Calculated values of density of states near the Fermi level and work function follow for 11 films that contain niobium. Method: LDA. Program: SIESTA 5.4.2. Geometries come from an earlier relaxation with PBE.

| crystal | crystal structure | film | DOS within 0.2 eV of the Fermi level (states/eV per atom) | work function (eV) |
|---|---|---|---|---|
| NbO2(100) | C2/m | 6.2 Å | 0.51 | 3.11 |
| NbN(10-10) | NiAs type | 7.8 Å | 0.47 | 3.37 |
| Zr3NbC4(11-20) | R-3m | 8.2 Å | 0.32 | 3.44 |
| LiZrNbCu(010) | Pmm2 | 15.2 Å | 0.91 | 3.69 |
| TiNbB2(010) | Amm2 | 9.9 Å | 0.65 | 3.70 |
| NbC(10-10) | P6_3/mmc | 12.8 Å | 0.50 | 4.01 |
| NbAl2Ni(100) | I-4m2 | 5.7 Å | 0.77 | 4.08 |
| TaNb3O8(010) | Cmmm | 10.5 Å | 0.44 | 4.18 |
| NbW2Si6(001) | C2/m | 18.1 Å | 0.38 | 4.28 |
| TaNbW2(001) | C2/c | 9.2 Å | 0.82 | 4.54 |
| Ta2NbN3(10-10) | P-62c | 9.1 Å | 0.49 | 4.64 |

No clear pattern links the work function to the density of states near the Fermi level among these crystals. Of the crystals listed, Ta2NbN3(10-10) has the largest work function (4.64 eV). The smallest belongs to NbO2(100) (3.11 eV). Taking the 3 crystals that contain tantalum, the work function averages 4.45 eV, against 3.71 eV for the remainder.